The table lists elastic constant C12, elastic constant C11, minimum optical phonon frequency and elastic constant C33 for 8 crystals of space group I4/mmm, all calculated with PET-OMat-S in UPET 0.3.1.

| crystal | C12 (GPa) | C11 (GPa) | min. optical phonon at Γ (cm⁻¹) | C33 (GPa) |
|---|---|---|---|---|
| Al7CuRu8 | 88.88 | 347 | 73.7 | 282.22 |
| Sc4InN5 | 69.32 | 383 | 108.3 | 313.43 |
| Au3Sn | 86.35 | 105 | 47.9 | 121.19 |
| Co3Cu2Pt2 | 96.71 | 324 | 61.6 | 224.04 |
| ZrAl8 | 65.98 | 142 | 105.9 | 156.94 |
| Ga2Fe9Si | 13.52 | 264 | 110.2 | 131.61 |
| YNi2P2C | 124.61 | 220 | -78.6 | 348.87 |
| Ga2Fe9Ge | -6.39 | 237 | 92.5 | 121.92 |

- Crystals with a higher minimum optical phonon frequency mostly have a lower elastic constant C12, though not without exceptions.
- Compare Sc4InN5 with Ga2Fe9Ge: Sc4InN5 has the higher minimum optical phonon frequency, 108.3 cm⁻¹ against 92.5 cm⁻¹, and still its elastic constant C12 (69.32 GPa) is higher than that of Ga2Fe9Ge (-6.39 GPa).
- The minimum optical phonon frequency hardly separates Sc4InN5 (108.3 cm⁻¹) from Ga2Fe9Si (110.2 cm⁻¹). Their elastic constant C12, however, does: 69.32 GPa for Sc4InN5 and 13.52 GPa for Ga2Fe9Si.
- Looking at the minimum optical phonon frequency alone, the range runs from -78.6 cm⁻¹ for YNi2P2C to 110.2 cm⁻¹ for Ga2Fe9Si.

Reading the table: each phonon frequency listed with a minus sign is imaginary. Where one appears, the structure is not stable as given.